# Calculated densities of states near the Fermi level of crystals of space group Imm2

Calculations with revPBE, performed in SIESTA, provide the densities of states near the Fermi level of the 7 crystals of space group Imm2 shown below. Before these calculations, all structures had been relaxed using PBEsol. No calculation is involved in the mean atomic mass, which is obtained from the formula of each crystal.

```
crystal   DOS within 0.2 eV of the Fermi level (states/eV per atom)  mean atomic mass (u)
HfTi3                                                          1.02                 80.52
CoCu3Ag                                                        0.84                 71.49
TiWO4                                                          0.29                 49.28
Zr2HfCN2                                                       0.28                 66.83
Si3GeC2                                                        0.13                 30.15
ZrHfTiN3                                                       0.37                 59.93
Si4GeC                                                         0.03                 32.83
```

There is a general tendency for the mean atomic mass to be higher when the density of states near the Fermi level is higher. The tendency does not hold for TiWO4 and Zr2HfCN2: TiWO4 has the higher density of states near the Fermi level of the two, 0.29 states/eV per atom against 0.28 states/eV per atom, but its mean atomic mass, 49.28 u, is lower than that of Zr2HfCN2, 66.83 u. Averaged over the 3 crystals that contain carbon, the density of states near the Fermi level is 0.15 states/eV per atom. The remaining crystals give a mean of 0.63 states/eV per atom. Among these crystals, HfTi3 shows the highest density of states near the Fermi level (1.02 states/eV per atom), while Si4GeC shows the lowest (0.03 states/eV per atom).